### Densities of states near the Fermi level of crystals that contain silicon

Below are densities of states near the Fermi level of 11 crystals that contain silicon. The values come from TASK calculations run in VASP 6.6.1. Structures were relaxed beforehand with r2SCAN. Mean atomic mass is not a calculated result. It follows from the formula.

```
crystal,mean atomic mass (u),DOS within 0.2 eV of the Fermi level (states/eV per atom)
SiSnP2 (I-42d),52.19,0.082
Si5C (P3m1),25.41,0.032
SiSe2 (Fd-3m),62.01,0.671
TaSiAs (P4/nmm),94.65,0.215
Si7C (Amm2),26.08,0.038
TaSiSb (P4/nmm),110.27,0.169
SiGe (NiAs type),50.36,0.312
Cd3SiO (Imma),76.26,0.114
CdSiN2 (R-3m),42.13,0.098
BSi2Sb (I-42d),47.19,0.027
W2Si (P-31m),131.92,0.363
```

- The highest density of states near the Fermi level in the table belongs to SiSe2 (0.671 states/eV per atom), the lowest to BSi2Sb (0.027 states/eV per atom).
- A higher mean atomic mass generally goes with a higher density of states near the Fermi level, though not in every case.
- TaSiSb and SiSe2 break the pattern. Mean atomic mass: 110.27 u for TaSiSb, 62.01 u for SiSe2. Density of states near the Fermi level: 0.169 states/eV per atom for TaSiSb, 0.671 states/eV per atom for SiSe2, so the density of states near the Fermi level of TaSiSb is lower.
- A further case runs against the trend. SiGe has a mean atomic mass of 50.36 u and a density of states near the Fermi level of 0.312 states/eV per atom, while Cd3SiO has 76.26 u and 0.114 states/eV per atom, so Cd3SiO has the higher mean atomic mass of the two, yet its density of states near the Fermi level is lower.